### Crystals of space group P2: Young's modulus, longitudinal speed of sound, Poisson's ratio and volume per atom

For 12 crystals of space group P2, unnamed-code calculations at the PBEsol level give the Young's modulus, longitudinal speed of sound, Poisson's ratio and volume per atom shown below.

```
crystal	Young's modulus (GPa)	longitudinal speed of sound (km/s)	Poisson's ratio	volume per atom (Å³)
Si3SnO8	383	9.483	0.27	8.70
Ta3Mo3CN5	578	7.442	0.24	10.32
MgTiTa2O8	211	6.368	0.31	10.93
MgHfTa2O8	196	5.715	0.31	11.51
MgZrTa2O8	183	5.970	0.32	11.57
ZrHfTiGeO8	141	6.665	0.37	12.48
ZrTaMoSi6	336	7.363	0.19	14.52
ZrTaNbSi6	329	7.375	0.19	14.91
HfSiO4	51	3.708	0.29	15.45
Zn6TeSe3S2	90	4.577	0.29	19.96
Zn2TeSe	78	4.070	0.29	22.57
Al2Ga2SbAs2P	98	5.241	0.26	23.54
```

The highest longitudinal speed of sound belongs to Si3SnO8 (9.483 km/s), the lowest to HfSiO4 (3.708 km/s). Crystals with a higher Young's modulus mostly have a higher longitudinal speed of sound as well.

Against this tendency, the Young's modulus of MgHfTa2O8 exceeds that of ZrHfTiGeO8 (196 GPa against 141 GPa), while its longitudinal speed of sound is lower: 5.715 km/s against 6.665 km/s. Replacing one element by its heavier group neighbours lowers the longitudinal speed of sound each time: MgTiTa2O8 6.368 km/s, MgZrTa2O8 5.970 km/s, MgHfTa2O8 5.715 km/s.